Maximum gap near the Fermi level, distance to the site's neighbours and change in volume per atom computed for point defects in crystals that contain nitrogen

Listed below are the maximum gap near the Fermi level, distance to the site's neighbours and change in volume per atom of 16 point defects in crystals that contain nitrogen, as calculated using PBEsol and the Quantum ESPRESSO code.

| crystal | crystal structure | defect | max. gap near the Fermi level (eV) | mean distance to neighbours (Å) | change in volume (%) |
|---|---|---|---|---|---|
| Ca3BiN | Pm-3m | 14.3% Sn | 0.2 | 3.394 | −0.176 |
| GaN | wurtzite | Se-doped, cell of 36 atoms | 1.5 | 2.347 | 5.226 |
| Y3Sc2InN6 | P3m1 | Zr-doped, cell of 36 atoms | 0.3 | 2.254 | 0.140 |
| YSc2In2N5 | R3m | 16.7% Zr | 0.5 | 2.245 | 0.306 |
| Al5GaN6 | P31m | 20% Cd | 2.3 | 2.221 | 7.510 |
| Al7InN8 | P3m1 | 14.3% Cd | 1.1 | 2.182 | 4.956 |
| ScAlInN3 | P3m1 | Ga-doped, cell of 24 atoms | 1.6 | 2.158 | 0.815 |
| SiN2 | Pa-3 | Sb-doped, cell of 24 atoms | 2.6 | 2.150 | 7.562 |
| Ga3InN4 | P3m1 | O-doped, cell of 32 atoms | 0.6 | 2.095 | 0.306 |
| InAlN2 | P3m1 | 12.5% O, +1% biaxial strain in the (0001) plane | 0.6 | 2.089 | 1.198 |
| AlGa2N3 | Immm | 6.67% C | 0.9 | 2.089 | 0.934 |
| Si2Ge3SnN8 | Imm2 | Al-doped, cell of 28 atoms | 2.2 | 2.003 | 1.142 |
| Al2Ga3N5 | Cm | 10% O | 2.1 | 2.002 | 1.406 |
| BN | wurtzite | Hg-doped, cell of 36 atoms | 4.0 | 1.997 | 7.977 |
| Ga3AlN4 | Cm | 16.7% Zn | 1.9 | 1.983 | 0.349 |
| Si3N4 | I-43d | O-doped, cell of 28 atoms | 3.7 | 1.820 | 0.778 |

The change in volume per atom ranges from −0.176 % for Ca3BiN with 14.3% Sn to 7.977 % for Hg-doped BN. The maximum gap near the Fermi level tends to be larger where the change in volume per atom is larger, although the trend is not strict. Not all crystals follow this pattern. The change in volume per atom is larger for Se-doped GaN (5.226 %) than for O-doped Si3N4 (0.778 %), whereas the maximum gap near the Fermi level of Se-doped GaN (1.5 eV) is smaller than that of O-doped Si3N4 (3.7 eV).